## Calculated electron affinity and minimum direct gap of films that contain carbon

Using the unnamed code at the r2SCAN level, the electron affinity and minimum direct gap were computed for 12 films that contain carbon, and the table below reports them.

```
crystal         crystal structure                    film  electron affinity (eV)  minimum direct gap (eV)
Sc2SeC(11-20)                 R3m                  11.4 Å                   2.217                      1.4
Na5LiC6(010)                 Imm2                   6.1 Å                   0.944                      3.9
Al4SiC2(11-20)                  –  7 Å, Si at the surface                   3.727                      0.7
Ge2SnC3(010)                 Imm2        10.0 Å, H-capped                   2.201                      2.2
KSrCO3F(11-20)              P-6m2                   7.8 Å                   1.462                      4.2
Hf2CN4(11-20)               P-3m1                   8.8 Å                   2.819                      2.4
GeSn2C(100)                Pmn2_1                   7.8 Å                   4.129                      0.7
CaC2(001)                  I4/mmm                  15.8 Å                   4.462                      1.9
ZrHfC2(10-10)                R-3m                   3.8 Å                   3.096                      0.6
SiC(10-10)               wurtzite        16.1 Å, H-capped                   2.198                      3.4
SrB2C2(100)                I4/mcm                  10.8 Å                   3.142                      1.8
GeC(10-10)               wurtzite         8.4 Å, H-capped                   1.469                      3.1
```

In general, a larger minimum direct gap goes along with a smaller electron affinity in these crystals, with some exceptions. The tendency does not hold for CaC2(001) and ZrHfC2(10-10). Here the crystal with the larger minimum direct gap is CaC2(001) (1.9 eV against 0.6 eV), but the electron affinity of CaC2(001) (4.462 eV) is larger than that of ZrHfC2(10-10) (3.096 eV). Looking at the electron affinity column, CaC2(001) stands at the top with 4.462 eV, whereas Na5LiC6(010), at 0.944 eV, has the smallest electron affinity of the table.